Calculations with AM05 in SIESTA 5.4.2 gave band gap and electron affinity for 6 films that contain tellurium. The results are listed below. The structures used here come from a relaxation with PBE. That step came first.

| crystal | crystal structure | film | band gap (eV) | electron affinity (eV) |
|---|---|---|---|---|
| Mg5TeSe3S(100) | Imm2 | 4.3 Å | 2.801 | 2.78 |
| ZnCd2Te3(11-20) | P3m1 | 4.6 Å | 2.312 | 3.14 |
| Zn4HgTeSe4(100) | Imm2 | 8.4 Å | 1.377 | 4.07 |
| CdTe(10-10) | wurtzite | 12.1 Å | 1.321 | 3.99 |
| K2SnTe3(001) | Cmce | 13.3 Å | 1.169 | 3.86 |
| CsVAs2Te7(100) | C2 | 5.3 Å | 0.277 | 4.31 |

Sorted by band gap, the crystals show a mostly falling electron affinity. A crystal with a larger band gap usually has a smaller electron affinity. Zn4HgTeSe4(100) and K2SnTe3(001) break the trend. The band gap is larger for Zn4HgTeSe4(100) (1.377 eV) than for K2SnTe3(001) (1.169 eV). The electron affinity is larger for Zn4HgTeSe4(100) (4.07 eV) than for K2SnTe3(001) (3.86 eV). The electron affinity is largest for CsVAs2Te7(100) (4.31 eV) and smallest for Mg5TeSe3S(100) (2.78 eV).